Ionisation energy and electron affinity across films that contain antimony

Calculated ionisation energy and electron affinity for 8 films that contain antimony follow. Method: TPSS, program: VASP. Structures were relaxed beforehand with r2SCAN.

```json
[
  {"crystal": "Al4GaSb5(11-20)", "crystal structure": "R3m", "film": "8.7 Å", "ionisation energy (eV)": 4.84, "electron affinity (eV)": 4.04},
  {"crystal": "AlGa2SbAs2(11-20)", "crystal structure": "P3m1", "film": "10.3 Å", "ionisation energy (eV)": 4.86, "electron affinity (eV)": 4.19},
  {"crystal": "AlGa2Sb3(100)", "crystal structure": "Imm2", "film": "4.3 Å", "ionisation energy (eV)": 4.94, "electron affinity (eV)": 3.73},
  {"crystal": "NaSbO2(001)", "crystal structure": "C2/c", "film": "6.6 Å", "ionisation energy (eV)": 4.73, "electron affinity (eV)": 2.97},
  {"crystal": "CdSb(010)", "crystal structure": "Pbca", "film": "8.3 Å", "ionisation energy (eV)": 4.46, "electron affinity (eV)": 3.73},
  {"crystal": "Al2InSb3(010)", "crystal structure": "Imm2", "film": "6.7 Å", "ionisation energy (eV)": 4.79, "electron affinity (eV)": 4.75},
  {"crystal": "In3SbAsP(010)", "crystal structure": "Imm2", "film": "8.9 Å", "ionisation energy (eV)": 4.68, "electron affinity (eV)": 3.96},
  {"crystal": "InSb(110)", "crystal structure": "zinc blende", "film": "7.0 Å", "ionisation energy (eV)": 4.60, "electron affinity (eV)": 4.32}
]
```

At the top of the ionisation energy range is AlGa2Sb3(100) with 4.94 eV. At the bottom is CdSb(010) with 4.46 eV. Within these crystals, electron affinity says little about ionisation energy. For the 4 crystals that contain aluminium, the mean ionisation energy comes to 4.86 eV. The other crystals give 4.62 eV.